The table below lists the mean nearest-neighbour distance, estimated Vickers hardness and band gap of 13 crystals of space group I-4m2, calculated with LDA in CP2K.

| crystal | mean nearest-neighbour distance (Å) | estimated Vickers hardness (GPa) | band gap (eV) |
|---|---|---|---|
| Ga2InAs2P | 2.435 | 6.07 | 0.32 |
| AlGa2N3 | 1.908 | 17.38 | 2.58 |
| Si5Sn | 2.382 | 8.41 | 0.26 |
| B3SbAs2 | 2.096 | 17.62 | 0.87 |
| Al2InP2N | 2.187 | 7.16 | 0.28 |
| Al2BAs2P | 2.239 | 8.79 | 0.71 |
| GaIn2As2P | 2.496 | 5.22 | 0.00 |
| Al3As2P | 2.400 | 6.79 | 1.43 |
| AlGa2Sb3 | 2.627 | 5.09 | 0.50 |
| Al5As2P3 | 2.375 | 7.05 | 1.39 |
| Al2GaAs2P | 2.399 | 6.94 | 1.36 |
| Al3SbAs2 | 2.486 | 5.81 | 1.24 |
| GaIn2AsP2 | 2.467 | 5.46 | 0.34 |

A higher estimated Vickers hardness mostly goes with a smaller mean nearest-neighbour distance in this table. An exception: Si5Sn has a higher estimated Vickers hardness than Al2InP2N (8.41 GPa and 7.16 GPa), but the mean nearest-neighbour distance of Si5Sn, 2.382 Å, is larger than that of Al2InP2N, 2.187 Å. Of the crystals in the table, 8 contain phosphorus. Their mean estimated Vickers hardness is 6.68 GPa, against 10.86 GPa for the others. The highest estimated Vickers hardness in the table belongs to B3SbAs2, with 17.62 GPa. The lowest belongs to AlGa2Sb3, with 5.09 GPa.